Below are calculated values of the elastic constant C11, maximum zone-centre phonon frequency without LO shift and elastic constant C44 for 11 crystals of three elements. The method is PBE, and the program is GPAW.

| crystal | structure | C11 (GPa) | max. phonon at Γ, no LO shift (cm⁻¹) | C44 (GPa) |
|---|---|---|---|---|
| CuInS2 | R-3m | 72.0 | 407 | 5 |
| Li3SI | R3 | 48.0 | 478 | 16 |
| ScCuTe2 | P3m1 | 89.7 | 219 | 22 |
| Lu2ZnS4 | spinel | 103.8 | 339 | 37 |
| Ca2PbF6 | P-3m1 | 104.4 | 374 | 38 |
| Sn2TeSe | R-3m | 81.0 | 123 | 43 |
| ZnAl2Se4 | spinel | 93.2 | 372 | 50 |
| LiMg2Pt | Heusler | 93.9 | 357 | 54 |
| Ta2CoMo | Heusler | 341.2 | 233 | 92 |
| NbAlW2 | Heusler | 222.5 | 307 | 116 |
| HfTa3C4 | Pm-3m | 699.0 | 657 | 186 |

The maximum zone-centre phonon frequency without LO shift of HfTa3C4 is 657 cm⁻¹, the highest in the table. The maximum zone-centre phonon frequency without LO shift of Sn2TeSe is 123 cm⁻¹, the lowest. The elastic constant C44 does not follow the maximum zone-centre phonon frequency without LO shift in any clear way in this table.